### Survey of density of states near the Fermi level, bulk modulus and Young's modulus across crystals of two elements

Listed below are the density of states near the Fermi level, bulk modulus and Young's modulus of 12 crystals of two elements, as obtained from calculations at the r2SCAN level with the unnamed code.

| crystal | structure | DOS within 0.2 eV of the Fermi level (states/eV per atom) | bulk modulus (GPa) | Young's modulus (GPa) |
|---|---|---|---|---|
| ScIn3 | Cu3Au type | 0.46 | 64 | 67 |
| YCd3 | Fm-3m | 0.31 | 65 | 67 |
| CoGe2 | I4/mmm | 0.51 | 132 | 99 |
| ScBi | rock salt | 0.15 | 64 | 92 |
| VO2 | fluorite | 0.60 | 274 | 264 |
| LaIn | CsCl type | 0.47 | 51 | 58 |
| CuRu3 | P-6m2 | 0.71 | 268 | 331 |
| LiZn | Fd-3m | 0.29 | 47 | 75 |
| ThSn3 | Cu3Au type | 0.70 | 74 | 80 |
| V3Si | Pm-3n | 1.41 | 206 | 119 |
| Al2Ru | Cmcm | 0.33 | 180 | 255 |
| Nb3Sb | Pm-3n | 0.54 | 180 | 223 |

Of all entries, V3Si has the highest density of states near the Fermi level and ScBi the lowest density of states near the Fermi level, at 1.41 states/eV per atom and 0.15 states/eV per atom respectively. The data suggest a general tendency: where the density of states near the Fermi level is higher, the bulk modulus is usually higher too. LaIn and YCd3 go against this tendency. LaIn has the higher density of states near the Fermi level of the two (0.47 states/eV per atom against 0.31 states/eV per atom). Yet its bulk modulus is lower: 51 GPa against 65 GPa.